**Minimum direct gap, volume per atom and density of crystals that contain selenium**

Table of minimum direct gap, volume per atom and density, calculated with LDA in VASP 6.6.1, covering 13 crystals that contain selenium. Mean atomic masses were taken from the formulae and are not outputs of the runs.

```
crystal	structure	mean atomic mass (u)	minimum direct gap (eV)	volume per atom (Å³)	density (g/cm³)
Mg3SeS2	P-3m1	36.0	2.90	17.797	3.36
Mg2Zn3Te4Se	Imm2	83.4	1.35	27.856	4.97
SrTiSeO2	Pmm2	49.3	1.04	16.747	4.89
ZnSn2SeS2	Cm	74.3	0.82	22.639	5.45
SnPbTeSe	P3m1	133.1	0.80	37.423	5.91
Pb4TeSe3	Imm2	149.2	0.75	35.134	7.05
Li7TaSe6	R3	50.2	0.70	18.704	4.46
B2SeC	I-42d	28.2	0.58	9.565	4.89
Ga4TeSe2S	R3m	74.6	0.56	23.866	5.19
Zn5CdHg2Se8	Pm	92.0	0.26	23.865	6.40
Na2Cu2TeSe	P4mm	63.3	0.24	19.392	5.42
MgHgSe2	R3m	95.7	0.19	26.750	5.94
ZnCd3Te2Se2	P3m1	102.0	0.18	28.666	5.91
```

Range of volume per atom: from 9.565 Å³ for B2SeC up to 37.423 Å³ for SnPbTeSe. There is a general tendency here for a higher mean atomic mass to go with a larger volume per atom. Compare SrTiSeO2 with Mg3SeS2: SrTiSeO2 has the higher mean atomic mass (49.3 u against 36.0 u) but the smaller volume per atom (16.747 Å³ against 17.797 Å³). Mean volume per atom: 28.723 Å³ for the 6 crystals that contain tellurium, 19.438 Å³ for the rest. With LDA, expect slightly undersized volumes and hence slightly high densities.